Point defects in crystals that contain aluminium: calculated distance to the site's neighbours, maximum gap near the Fermi level, change in volume per atom and substitution energy

Calculations with PBEsol, carried out in Quantum ESPRESSO, provide the distance to the site's neighbours, maximum gap near the Fermi level, change in volume per atom and substitution energy of the 6 point defects in crystals that contain aluminium listed below.

| crystal | crystal structure | defect | mean distance to neighbours (Å) | max. gap near the Fermi level (eV) | change in volume (%) | substitution energy (eV) |
|---|---|---|---|---|---|---|
| ScAlO3 | R32 | Ge-doped, cell of 40 atoms | 2.08 | 2.79 | 1.62 | 5.173 |
| LaYAl2O6 | Imm2 | Sr-doped, cell of 40 atoms | 2.69 | 4.28 | −0.08 | 3.668 |
| AlN | rock salt | As-doped, cell of 54 atoms | 2.24 | 2.99 | 4.27 | 8.411 |
| V2AlAuO7 | C2 | W-doped, cell of 33 atoms | 1.81 | 1.52 | 1.23 | 1.828 |
| YAlIn2N4 | Pm | Pb-doped, cell of 32 atoms | 2.31 | 0.66 | 0.53 | 4.910 |
| Sc2AlIn2N5 | R3m | Co-doped, cell of 40 atoms | 2.12 | 0.97 | −0.72 | 3.088 |

The highest substitution energy in the table belongs to As-doped AlN (8.411 eV). The lowest belongs to W-doped V2AlAuO7 (1.828 eV). The data indicate that substitution energy and change in volume per atom tend to increase together. A higher substitution energy is mostly accompanied by a larger change in volume per atom. This does not hold for Sr-doped LaYAl2O6 and W-doped V2AlAuO7. The substitution energy is 3.668 eV for Sr-doped LaYAl2O6 and 1.828 eV for W-doped V2AlAuO7, whereas the change in volume per atom is −0.08 % for Sr-doped LaYAl2O6 and 1.23 % for W-doped V2AlAuO7, so that the change in volume per atom of Sr-doped LaYAl2O6 is smaller. Averaged over the 3 crystals that contain oxygen, the substitution energy is 3.556 eV. For the others, the average is 5.470 eV. All defects considered are neutral. Their energies are given for atoms exchanged with the pure elements.